Results for crystals that contain gold: c-axis product of resistivity and mean free path and density

For 9 crystals that contain gold, the c-axis product of resistivity and mean free path and density were calculated with PBEsol, using the unnamed plane-wave code. The values are collected below.

```
crystal    structure  c-axis product of resistivity and mean free path (×10⁻¹⁶ Ω m²)  density (g/cm³)
Ni3AuSn2      P6/mmm                                                             9.4           10.324
InAuTe2          R3m                                                            78.6            7.195
In4AgAu       P4/mmm                                                            11.2            9.037
Na2Au         I4/mcm                                                             8.9            5.475
Ag3Au         I4/mmm                                                             8.9           12.933
InAu2Sn         P3m1                                                             9.0           11.231
InAu2PdSb       P3m1                                                            15.4           11.563
LuAuSn        P6_3mc                                                           123.9           12.309
AgAu5            R32                                                             9.5           17.829
```

In this table the c-axis product of resistivity and mean free path and the density show no clear relation. With a c-axis product of resistivity and mean free path of 8.9 ×10⁻¹⁶ Ω m² for Na2Au and 9.0 ×10⁻¹⁶ Ω m² for InAu2Sn, the two are close in c-axis product of resistivity and mean free path. Their densities, 5.475 g/cm³ and 11.231 g/cm³, are not.